Calculated band gap, effective hole mass and effective electron mass are given below for 10 crystals that contain scandium. All values were obtained with PBE using Quantum ESPRESSO 7.5.

```
crystal       structure  band gap (eV)  hole mass (mₑ)  electron mass (mₑ)
YSc2GaN4         P4/mmm            0.3            0.34                0.22
Y3Sc2GaN6          P3m1            0.4            0.53                0.29
Y2Sc2Al3N7         R-3m            0.4            0.42                0.31
Sc2AlGaN4           R3m            0.8            0.66                0.39
ScCuS2             P3m1            0.9            0.49                0.77
Sc3GaInN5           R3m            1.1            0.63                0.55
Sc2AlGaIn2N6       Pmm2            1.5            0.55                0.17
Sc3Ga2InN6           R3            1.8            2.22                0.21
KScHf2O6           Pmm2            2.9            1.88                2.54
MgSc6HfO12           C2            3.9            3.07                0.78
```

Where the effective hole mass is larger, the band gap is usually larger too, although the relation is not strict. The tendency does not hold for Sc2AlGaN4 and Sc2AlGaIn2N6. Although Sc2AlGaN4 has a larger effective hole mass (0.66 mₑ, against 0.55 mₑ for Sc2AlGaIn2N6), its band gap of 0.8 eV is smaller than the 1.5 eV of Sc2AlGaIn2N6. Of the crystals listed, MgSc6HfO12 has the largest band gap (3.9 eV) and YSc2GaN4 the smallest (0.3 eV). Among the 7 crystals that contain nitrogen, the band gap averages 0.9 eV. Among the remaining crystals it averages 2.6 eV.